The table gives shear modulus and longitudinal speed of sound of 14 crystals that contain cadmium. These are calculated values, obtained with Stillinger-Weber in LAMMPS.

\begin{tabular}{lrr}
\hline
crystal & shear modulus (GPa) & longitudinal speed of sound (km/s) \\
\hline
ZnCdSeS (Pmm2) & 36 & 4.822 \\
Cd2SeS (I-42d) & 36 & 4.448 \\
Cd6TeSeS4 (C222) & 34 & 4.417 \\
Cd3Se2S (I-4m2) & 34 & 4.312 \\
Zn2Cd2Se3S (Pm) & 34 & 4.563 \\
Zn2Cd2TeSeS2 (Fmm2) & 33 & 4.604 \\
ZnCd3Se4 (Cm) & 32 & 4.196 \\
Zn4Cd6Te3SeS6 (P1) & 32 & 4.566 \\
Cd3TeSeS (Pmm2) & 28 & 3.999 \\
Cd2TeS (Pmn2\_1) & 27 & 3.971 \\
Cd2HgSe3 (P3m1) & 27 & 3.664 \\
ZnCd3Te2SeS (Cm) & 26 & 3.980 \\
ZnCd2Te3 (I-4m2) & 20 & 3.525 \\
Cd6TeSe3S2 (P2) & 19 & 3.773 \\
\hline
\end{tabular}

For crystals that contain tellurium (8 of them), the average shear modulus is 27 GPa. For the others it is 33 GPa. In most cases, a higher longitudinal speed of sound goes with a higher shear modulus.

Zn4Cd6Te3SeS6 and Cd3Se2S go against this. Zn4Cd6Te3SeS6 has the higher longitudinal speed of sound (4.566 km/s against 4.312 km/s), yet its shear modulus is lower: 32 GPa against 34 GPa. Compare also Zn2Cd2TeSeS2 with Cd2SeS. The longitudinal speed of sound is higher for Zn2Cd2TeSeS2 (4.604 km/s) than for Cd2SeS (4.448 km/s). The shear modulus does not follow. It is lower for Zn2Cd2TeSeS2 (33 GPa) than for Cd2SeS (36 GPa).